Computed minimum optical phonon frequency, volume per atom and maximum zone-centre phonon frequency without LO shift for crystals of space group R3m that contain sulfur

Calculations with Stillinger-Weber in LAMMPS have now been completed for 16 crystals of space group R3m that contain sulfur, and the table presents the resulting minimum optical phonon frequency, volume per atom and maximum zone-centre phonon frequency without LO shift.

<table>
<tr><th>crystal</th><th>min. optical phonon at Γ (cm⁻¹)</th><th>volume per atom (Å³)</th><th>max. phonon at Γ, no LO shift (cm⁻¹)</th></tr>
<tr><td>Zn5SeS4</td><td>46.8</td><td>20.43</td><td>467</td></tr>
<tr><td>Zn3HgSeS3</td><td>97.6</td><td>21.92</td><td>445</td></tr>
<tr><td>Zn4HgSe2S3</td><td>38.6</td><td>21.96</td><td>456</td></tr>
<tr><td>Zn4Se3S</td><td>57.1</td><td>22.07</td><td>440</td></tr>
<tr><td>Zn3CdSe2S2</td><td>55.3</td><td>22.46</td><td>448</td></tr>
<tr><td>Zn5Hg2TeS6</td><td>28.5</td><td>22.60</td><td>448</td></tr>
<tr><td>Zn2Cd2HgS5</td><td>44.9</td><td>22.72</td><td>447</td></tr>
<tr><td>Zn3Hg2Se2S3</td><td>32.1</td><td>22.88</td><td>447</td></tr>
<tr><td>Zn4CdSe4S</td><td>43.7</td><td>23.12</td><td>430</td></tr>
<tr><td>Zn3Hg2Se3S2</td><td>35.7</td><td>23.67</td><td>427</td></tr>
<tr><td>Zn5Te3S2</td><td>40.3</td><td>25.00</td><td>413</td></tr>
<tr><td>Zn3Hg5Se7S</td><td>18.3</td><td>25.59</td><td>342</td></tr>
<tr><td>Hg5SeS4</td><td>29.6</td><td>25.69</td><td>346</td></tr>
<tr><td>Cd5Se4S</td><td>42.4</td><td>27.09</td><td>358</td></tr>
<tr><td>ZnCd7Te4S4</td><td>23.9</td><td>28.20</td><td>434</td></tr>
<tr><td>Cd4Te2SeS</td><td>41.8</td><td>29.93</td><td>343</td></tr>
</table>

The largest volume per atom in the table belongs to Cd4Te2SeS (29.93 Å³), the smallest to Zn5SeS4 (20.43 Å³). The table shows a tendency for the maximum zone-centre phonon frequency without LO shift to decrease as the volume per atom increases, though not without exceptions. One departure from the trend concerns Zn5Hg2TeS6 and Zn3HgSeS3. With a volume per atom of 22.60 Å³, Zn5Hg2TeS6 lies above Zn3HgSeS3 at 21.92 Å³, but its maximum zone-centre phonon frequency without LO shift, 448 cm⁻¹, is higher than that of Zn3HgSeS3, 445 cm⁻¹. Averaged over the 13 crystals that contain zinc, the volume per atom is 23.28 Å³. For the remaining crystals the mean is 27.57 Å³.